Results on band gaps for crystals of space group R-3m that contain germanium

For 7 crystals of space group R-3m that contain germanium, the band gaps have been calculated with WC, using FLEUR. The results are collected in the table below. The geometries were not relaxed in the present calculations. They had been relaxed earlier with r2SCAN. The mean atomic mass is given by the composition and is therefore independent of the calculations reported here.

| crystal | mean atomic mass (u) | band gap (eV) |
|---|---|---|
| GeBi2Te2Se2 | 129.1 | 0.0 |
| GeSb2Te2Se2 | 104.2 | 0.0 |
| Ge5Te3Se2 | 90.4 | 0.2 |
| Sc2GeTe2Se2 | 82.2 | 0.0 |
| HfGeO4 | 52.5 | 1.6 |
| SiGe | 50.4 | 0.3 |
| SiGe5N8 | 35.9 | 2.1 |

On the whole, mean atomic mass and band gap move in opposite directions across the table, although individual crystals depart from this. One departure from the trend concerns Ge5Te3Se2 and Sc2GeTe2Se2. With a mean atomic mass of 90.4 u, Ge5Te3Se2 lies above Sc2GeTe2Se2 at 82.2 u, but its band gap, 0.2 eV, is larger than that of Sc2GeTe2Se2, 0.0 eV. Taking separately the 4 crystals that contain selenium, one obtains a mean band gap of 0.1 eV. The other crystals give a mean of 1.3 eV.